**Crystals that contain lutetium: band gap and formation energy**

This section collects band gap and formation energy for 16 crystals that contain lutetium. The values are results of PBE calculations carried out with CP2K 2026.2. The mean atomic mass requires no calculation of the crystal. It is obtained from the formula alone.

\begin{tabular}{lrrr}
\hline
crystal & band gap (eV) & mean atomic mass (u) & formation energy (eV/atom) \\
\hline
Lu2O3 (R-3c) & 4.197 & 80 & -3.5084 \\
Lu2Ti2O7 (Fd-3m) & 2.580 & 51 & -3.2844 \\
Lu3AlO6 (Cm) & 3.292 & 65 & -3.2331 \\
LuScTaNbO8 (P2) & 3.586 & 52 & -3.1762 \\
LuScAl2O6 (I-42m) & 3.014 & 37 & -3.1268 \\
LuScAl2O6 (P2\_1/c) & 2.982 & 37 & -3.0553 \\
Lu4NbInO10 (Cc) & 2.945 & 67 & -2.9501 \\
LuGa3O6 (Cm) & 2.067 & 48 & -2.1955 \\
Lu2Pb2O7 (Fd-3m) & 0.982 & 80 & -1.9674 \\
Lu2Sc3N5 (Immm) & 0.000 & 55 & -1.9223 \\
LuTiN2 (P4/mmm) & 0.000 & 63 & -1.6778 \\
LaLuCO (R3m) & 0.216 & 85 & -1.5256 \\
LuS (zinc blende) & 0.000 & 104 & -1.5255 \\
Lu3PdPt2Bi3 (Imm2) & 0.000 & 183 & -0.9063 \\
Lu2AlAs3 (P-6m2) & 0.000 & 100 & -0.8777 \\
LuB2 (P6/mmm) & 0.000 & 66 & -0.6964 \\
\hline
\end{tabular}

Crystals that contain oxygen, of which there are 10, show a mean band gap of 2.586 eV, while the other crystals average 0.000 eV. There is a general tendency for the formation energy to be lower in crystals whose band gap is larger. An exception is found in LuScAl2O6 (I-42m) and Lu2Ti2O7. The band gap is 3.014 eV for LuScAl2O6 (I-42m) and 2.580 eV for Lu2Ti2O7, so LuScAl2O6 (I-42m) has the larger band gap, while its formation energy, -3.1268 eV/atom, is higher than that of Lu2Ti2O7, -3.2844 eV/atom. It is common for PBE to give band gaps that are smaller than those measured.